**Crystals of space group P-6m2: calculated volume per atom, bulk modulus and band gap**

Here we look at 20 crystals of space group P-6m2. Their volume per atom, bulk modulus and band gap, as listed below, are results of calculations with LDA, performed in CP2K. The mean atomic mass is included for comparison. It is fixed by the formula and is not a computed result.

| crystal | volume per atom (Å³) | bulk modulus (GPa) | band gap (eV) | mean atomic mass (u) |
|---|---|---|---|---|
| B4PN3 | 10.4 | 110.11 | 0.345 | 14.5 |
| ZrMoN2 | 10.5 | 325.82 | 0.000 | 53.8 |
| ScAlIn2O6 | 11.6 | 190.90 | 2.258 | 39.8 |
| Fe3Ge2 | 12.7 | 176.20 | 0.000 | 62.6 |
| AlB3P2N2 | 12.8 | 78.69 | 0.556 | 18.7 |
| GaN | 13.0 | 101.07 | 1.447 | 41.9 |
| Cr3Ge2 | 13.0 | 211.41 | 0.000 | 60.2 |
| ScAlBi2O6 | 13.4 | 162.31 | 1.018 | 58.6 |
| YAlN2 | 13.5 | 162.35 | 0.577 | 36.0 |
| AlAg | 16.0 | 106.69 | 0.000 | 67.4 |
| CrMoS4 | 16.0 | 66.97 | 0.174 | 46.0 |
| TiMoS4 | 17.2 | 63.73 | 0.000 | 45.3 |
| CrMoSe4 | 18.8 | 51.40 | 0.350 | 77.3 |
| GaBP2 | 19.4 | 58.01 | 0.350 | 35.6 |
| SiGe | 20.6 | 85.68 | 0.330 | 50.4 |
| Mo2Te3Se | 23.4 | 46.77 | 0.290 | 108.9 |
| GaSe | 23.7 | 31.51 | 0.729 | 74.3 |
| InAgSb2 | 25.3 | 65.41 | 0.000 | 116.6 |
| SiSn | 25.8 | 65.90 | 0.290 | 73.4 |
| InSe | 28.2 | 29.28 | 0.188 | 96.9 |

The bulk modulus ranges from 29.28 GPa for InSe to 325.82 GPa for ZrMoN2. When we compare bulk modulus and volume per atom, we find that they tend to move in opposite directions: a higher bulk modulus mostly goes with a smaller volume per atom. Not every crystal fits this picture. For Cr3Ge2 the bulk modulus is 211.41 GPa, which is higher than the 110.11 GPa of B4PN3, but for B4PN3 the volume per atom is 10.4 Å³, and that of Cr3Ge2, 13.0 Å³, is larger. For CrMoS4 the bulk modulus is 66.97 GPa and for SiSn it is 65.90 GPa, almost the same value. The volume per atom, on the other hand, is 16.0 Å³ for CrMoS4 and 25.8 Å³ for SiSn. If we separate the 4 crystals that contain selenium from the rest, we find an average bulk modulus of 39.74 GPa for this group and 126.95 GPa for the remaining crystals.

Measured volumes are usually slightly larger than those from LDA, so the calculated densities tend to be slightly too high. It should be kept in mind that such calculations cannot show whether every one of these crystals can be made, and some of them exist only on paper.